Below, the formation energy, density and mean nearest-neighbour distance of 16 crystals that contain bismuth are shown. These values were obtained from PBEsol+D3(BJ) calculations in SIESTA. The mean atomic mass is not a result of the calculations. It follows from the formula.

| crystal | formation energy (eV/atom) | density (g/cm³) | mean nearest-neighbour distance (Å) | mean atomic mass (u) |
|---|---|---|---|---|
| BiSbTe2 (P3m1) | -0.16 | 7.82 | 3.0420 | 146.48 |
| Bi4AsTe3SeBr (Cm) | -0.27 | 7.99 | 2.9846 | 145.25 |
| Bi4AsTe2Se2Br (Cm) | -0.30 | 7.94 | 2.9308 | 140.39 |
| Bi4AsTeSe3Br (Cm) | -0.32 | 7.89 | 2.9159 | 135.53 |
| Bi4Sb4Te10SeS (P1) | -0.19 | 7.33 | 2.9554 | 135.50 |
| BiSbTe2Se (C2/m) | -0.26 | 7.37 | 2.9964 | 132.98 |
| Bi2Se3 (R-3m) | -0.42 | 8.00 | 2.8980 | 130.97 |
| Bi4AsSe4Br (C2/m) | -0.36 | 7.85 | 2.8894 | 130.66 |
| In4BiSbP2 (Pmm2) | 0.02 | 5.89 | 2.6437 | 106.50 |
| BiSbS2 (P3m1) | -0.50 | 6.71 | 2.7843 | 98.72 |
| SrBiS2F (P4/nmm) | -2.02 | 5.76 | 2.5583 | 75.94 |
| Cs2LiBiCl6 (P4/mmm) | -1.84 | 3.91 | 2.7816 | 69.44 |
| SrBi2O6 (P-31m) | -1.40 | 6.93 | 2.1929 | 66.84 |
| LiAgBi2O6 (R3) | -0.99 | 8.06 | 2.1317 | 62.88 |
| Rb2LiBiCl6 (P4/mmm) | -1.77 | 3.42 | 2.7495 | 59.96 |
| K2LiBiCl6 (P4/mmm) | -1.72 | 2.92 | 2.7211 | 50.68 |

Of all entries, the mean nearest-neighbour distance of BiSbTe2 is largest (3.0420 Å). That of LiAgBi2O6 is smallest (2.1317 Å). The mean nearest-neighbour distance and the mean atomic mass tend to rise together. A larger mean nearest-neighbour distance is mostly found with a higher mean atomic mass. Against this tendency, the mean atomic mass of BiSbTe2Se (132.98 u) is lower than that of Bi4AsTe2Se2Br (140.39 u), although BiSbTe2Se has a larger mean nearest-neighbour distance (2.9964 Å against 2.9308 Å). A further exception is given by Cs2LiBiCl6 and In4BiSbP2. The mean nearest-neighbour distance of Cs2LiBiCl6 is larger, 2.7816 Å compared with 2.6437 Å. Its mean atomic mass, however, is lower: 69.44 u for Cs2LiBiCl6, 106.50 u for In4BiSbP2. Compare BiSbS2 and Rb2LiBiCl6. Their mean nearest-neighbour distance is close (2.7843 Å, 2.7495 Å). Their mean atomic mass clearly differs (98.72 u, 59.96 u).

It cannot be concluded from calculations of this kind that every crystal listed can be made. Some of them exist only on paper.